For 10 scandium-doped crystals I calculated the change in volume per atom, distance to the site's neighbours and substitution energy with PBEsol, using the unnamed code, and collected the results below.

| crystal | crystal structure | defect | change in volume (%) | mean distance to neighbours (Å) | substitution energy (eV) |
|---|---|---|---|---|---|
| MnRu2Sb | Heusler | Sc-doped, cell of 32 atoms | 0.9 | 2.72 | -2.19 |
| Sr2Ti3O8 | C2/m | Sc-doped, cell of 26 atoms | 2.0 | 2.10 | 1.71 |
| Zr2HfGeO8 | Pm | Sc-doped, cell of 24 atoms | -1.0 | 2.05 | 2.69 |
| TiS2 | I4_1/amd | Sc-doped, cell of 24 atoms | 2.2 | 2.53 | -0.19 |
| Zr5HfN6 | P-1 | Sc-doped, cell of 24 atoms | -0.5 | 2.26 | -0.52 |
| BaTiO3 | P4mm | Sc-doped, cell of 40 atoms | 1.5 | 2.09 | 1.35 |
| Ba2ZrHfO6 | P4/mmm | Sc-doped, cell of 40 atoms | 0.1 | 2.10 | 2.68 |
| Ti2WMoSi4 | Pmm2 | Sc-doped, cell of 32 atoms | 1.0 | 2.79 | 0.55 |
| TiSiC2 | R3m | Sc-doped, −1% biaxial strain in the (0001) plane, cell of 64 atoms | 0.4 | 2.14 | 1.62 |
| Co | fcc | Sc-doped, cell of 27 atoms | 2.4 | 2.55 | 0.00 |

The substitution energy runs from -2.19 eV for Sc-doped MnRu2Sb up to 2.69 eV for Sc-doped Zr2HfGeO8. Crystals with a higher substitution energy mostly have a smaller distance to the site's neighbours, though not in every case. This does not hold for Sc-doped Ti2WMoSi4 and Sc-doped Zr5HfN6, though: the substitution energy of Sc-doped Ti2WMoSi4 is higher (0.55 eV compared with -0.52 eV), yet its distance to the site's neighbours is larger than that of Sc-doped Zr5HfN6 (2.79 Å compared with 2.26 Å). For the 4 crystals that contain oxygen, the substitution energy averages 2.11 eV. The others average -0.12 eV. Note on the defects: they are neutral, and atoms are exchanged with the pure elements in the energies.